For 18 crystals that contain lead, the band gaps were calculated with PBEsol using GPAW. The results are collected in the following table. The geometries were not relaxed in these calculations but taken from an earlier relaxation with PBE. The mean atomic mass is not a product of the calculations. It is fixed by the chemical formula.

| crystal | structure | band gap (eV) | mean atomic mass (u) |
|---|---|---|---|
| CdPbTeS | R3m | 0.25 | 119.8 |
| ZnHgPb6Se8 | P2/m | 0.68 | 133.8 |
| Pd5GePb | R3m | 0.00 | 116.0 |
| ZnHgPb6S8 | P2/m | 0.93 | 110.4 |
| SiGe4PbN8 | C2/m | 0.41 | 45.6 |
| Cs2CdPbBr3Cl3 | Cmmm | 1.55 | 93.1 |
| Ge2PbS3 | P-3m1 | 0.00 | 74.8 |
| GeSnPbC | P-4m2 | 0.00 | 102.6 |
| PbZrO3 | cubic perovskite | 2.23 | 69.3 |
| PbO2 | rutile | 0.00 | 79.7 |
| Ba2TiPbO6 | P4mm | 0.81 | 62.6 |
| Ca4SnPbO8 | P2/m | 1.90 | 43.9 |
| ZnHgPb6Te8 | P2/m | 0.39 | 158.1 |
| MgPb2SeS2 | P3m1 | 0.52 | 97.0 |
| Na8Al3InPb4 | P-6m2 | 0.00 | 75.5 |
| Pb2BiPS6 | C2/m | 0.00 | 84.7 |
| Ba2HfPbO6 | P4/mmm | 0.17 | 75.6 |
| KCuPbN2 | P-4m2 | 0.00 | 67.6 |

For ZnHgPb6S8 0.93 eV, ZnHgPb6Se8 0.68 eV, ZnHgPb6Te8 0.39 eV, which differ only by one element taken down its group, the band gap falls from each member to the next. The band gap and the mean atomic mass do not appear to be related in any clear way here. Of the crystals in the table, 5 contain oxygen. Their mean band gap is 1.02 eV, while that of the other crystals is 0.36 eV.